Each row of the table below is one of 10 single layers. The columns give the effective hole mass and effective electron mass, which we calculated with PBEsol in FLEUR.

| crystal | hole mass (mₑ) | electron mass (mₑ) |
|---|---|---|
| PbBi2Te4 | 0.2 | 0.09 |
| SnBi2Te4 | 0.2 | 0.10 |
| AlCuTe2 | 0.4 | 0.20 |
| GaN | 1.2 | 0.25 |
| Sb4Se5S | 0.7 | 0.25 |
| MoS2 | 0.6 | 0.45 |
| CaHBr | 3.0 | 0.55 |
| Mo2Se3S | 0.6 | 0.60 |
| BN | 0.6 | 0.93 |
| PtO2 | 2.7 | 1.38 |

As a rule, a larger effective electron mass went along with a larger effective hole mass in this table. The rule was a tendency, and it had exceptions. The trend did not hold for every pair. Mo2Se3S had the larger effective electron mass (0.60 mₑ against 0.25 mₑ), yet its effective hole mass (0.6 mₑ) was smaller than that of GaN (1.2 mₑ). The mean effective hole mass was 0.3 mₑ for the 3 crystals that contain tellurium and 1.3 mₑ for all the others.